This memo reports the bulk modulus and elastic constant C11 of 19 crystals that contain sodium. All values were calculated with PBE using Quantum ESPRESSO.

| crystal | structure | bulk modulus (GPa) | C11 (GPa) |
|---|---|---|---|
| NaLiSc2Se4 | P4/mmm | 60 | 111.45 |
| NaNbSe2 | P6_3/mmc | 62 | 127.34 |
| NaBiF4 | R-3m | 45 | 101.97 |
| Na2O | antifluorite | 46 | 102.46 |
| K2NaCrF6 | Fm-3m | 43 | 85.89 |
| NaSbF4 | R-3m | 47 | 96.40 |
| Cs2NaBiF6 | Fm-3m | 29 | 49.36 |
| NaI | rock salt | 15 | 29.57 |
| NaAlO2 | R-3m | 136 | 314.93 |
| NaCuCl2 | P4/mmm | 37 | 55.41 |
| NaLiTa2O4 | P-3m1 | 158 | 418.13 |
| Na3Bi | Fm-3m | 19 | 22.24 |
| NaLaSbI | P4/mmm | 33 | 63.74 |
| Na2NbSbO6 | Fm-3m | 169 | 376.14 |
| NaLuO2 | I4_1/amd | 108 | 241.62 |
| NaF | rock salt | 45 | 90.83 |
| NaLaBiI | P4/mmm | 31 | 56.58 |
| NaNbS2 | P6_3/mmc | 77 | 162.33 |
| CsNaCl2 | R-3m | 16 | 21.86 |

In general, crystals with a higher bulk modulus also have a higher elastic constant C11, although the relation is not strict. The tendency is not followed by NaSbF4 and NaBiF4. Here NaSbF4 has the higher bulk modulus, 47 GPa compared with 45 GPa, while its elastic constant C11 of 96.40 GPa is lower than the value of 101.97 GPa for NaBiF4. The 5 crystals that contain oxygen have a mean elastic constant C11 of 290.66 GPa, compared with 76.78 GPa for the remaining crystals. At 418.13 GPa, the elastic constant C11 of NaLiTa2O4 is the highest in this set. That of CsNaCl2, at 21.86 GPa, is the lowest.